**Calculated density of states near the Fermi level and work function of films with (110) faces that contain carbon**

We have now completed PBE calculations in Quantum ESPRESSO 7.5 for 8 films with (110) faces that contain carbon, and the table below gives the resulting density of states near the Fermi level and work function for each of them. Structural relaxation had already been carried out with PBEsol before these values were calculated.

```
crystal,crystal structure,film,DOS within 0.2 eV of the Fermi level (states/eV per atom),work function (eV)
HfTiCN(110),P4/mmm,8.9 Å,0.257,3.2
HfTaC2(110),P4/mmm,11.3 Å,0.312,3.4
Ti2CN(110),P4/mmm,4.2 Å,0.359,3.2
TaC(110),–,"9 Å, Ta at the surface",0.365,4.0
HfTa2C3(110),–,"9 Å, Hf at the surface",0.378,3.4
Ta2VC3(110),I4/mmm,4.4 Å,0.452,3.4
MoC(110),zinc blende,11.5 Å,0.541,4.8
Co2C(110),Pnnm,12.2 Å,1.164,4.4
```

On the whole, crystals with a larger work function also tend to have a higher density of states near the Fermi level, although the trend is not without exceptions. This tendency does not hold everywhere. TaC(110) has a larger work function than Ta2VC3(110) (4.0 eV against 3.4 eV), yet its density of states near the Fermi level of 0.365 states/eV per atom is lower than the 0.452 states/eV per atom of Ta2VC3(110). The 3 crystals that contain hafnium have a mean work function of 3.3 eV, against 4.0 eV for the remaining ones.